Using PBEsol in VASP 6.6.1, we calculated the maximum gap near the Fermi level, outward shift of the neighbours, defect formation energy and maximum shift of a host atom of 10 point defects in crystals that contain gallium, which the table below summarizes.

```
crystal,crystal structure,defect,max. gap near the Fermi level (eV),mean outward shift of neighbours (Å),defect formation energy (eV),max. shift of a host atom (Å)
MgScGaO4,R3m,"Sc-on-Mg antisite, cell of 28 atoms",3.096,0.0,-0.41,0.1
ZnAlGaO4,R3m,"O vacancy (next to 1 Ga and 3 Zn), cell of 27 atoms",1.478,-0.1,3.62,0.4
AlGa2AsP2,Cm,"P-on-As antisite, cell of 36 atoms",1.386,-0.1,-0.20,0.1
GaCuI4,I-4,"Ga vacancy, cell of 29 atoms",1.277,-0.4,3.18,0.6
AlGa2As2P,Imm2,"Ga-on-Al antisite, cell of 30 atoms",1.187,0.0,0.28,0.0
NbGaO4,Pmc2_1,"O vacancy (site 2 of 4), cell of 23 atoms",1.033,-0.1,5.78,0.3
Al4GaSb5,Imm2,"Ga-on-Al antisite (site 1 of 2), cell of 30 atoms",0.920,0.0,-0.01,0.0
Sr3GaP3,Cmce,"Sr vacancy (8-fold site), cell of 27 atoms",0.627,0.0,4.43,0.3
GaAlP2,R3m,"Al vacancy, cell of 27 atoms",0.394,-0.2,3.00,0.2
Ga2AsP,R3m,"Ga-on-P antisite (site 1 of 2), cell of 32 atoms",0.311,0.1,2.10,0.1
```

The highest defect formation energy in the set belongs to the O vacancy in NbGaO4, at 5.78 eV, while the Sc-on-Mg antisite in MgScGaO4 has the lowest defect formation energy, at -0.41 eV. Where the maximum shift of a host atom is larger, the defect formation energy is usually higher too. The Sc-on-Mg antisite in MgScGaO4 departs from this trend. Its maximum shift of a host atom is larger than that of the Ga-on-Al antisite in AlGa2As2P (0.1 Å against 0.0 Å), yet its defect formation energy is lower (-0.41 eV against 0.28 eV). Crystals that contain arsenic, 3 in number, have a mean defect formation energy of 0.73 eV, whereas the others have one of 2.80 eV.